# Calculated distance to the site's neighbours and change in volume per atom for selenium-doped crystals

I ran r2SCAN calculations in VASP 6.6.1 on 7 selenium-doped crystals, and the table below collects their distance to the site's neighbours and change in volume per atom.

\begin{tabular}{lrrrr}
\hline
crystal & crystal structure & defect & mean distance to neighbours (Å) & change in volume (\%) \\
\hline
Ga3Sb2As & I-4m2 & Se-doped, cell of 30 atoms & 2.630 & 1.420 \\
AlP & wurtzite & Se-doped, cell of 36 atoms & 2.520 & 0.548 \\
TaSnS2 & P6\_3/mmc & Se-doped, cell of 32 atoms & 2.581 & 0.763 \\
Ga3InAs4 & P3m1 & Se-doped, cell of 48 atoms & 2.585 & 0.534 \\
In2O3 & R-3c & Se-doped, cell of 40 atoms & 2.172 & 1.163 \\
Al2O3 & R-3c & Se-doped, cell of 40 atoms & 2.201 & 2.819 \\
CdGeAs2 & I-42d & Se-doped, cell of 32 atoms & 2.653 & 1.071 \\
\hline
\end{tabular}

The largest distance to the site's neighbours in the table belongs to Se-doped CdGeAs2, at 2.653 Å, and the smallest to Se-doped In2O3, at 2.172 Å. In this table, the change in volume per atom and the distance to the site's neighbours show no clear relation.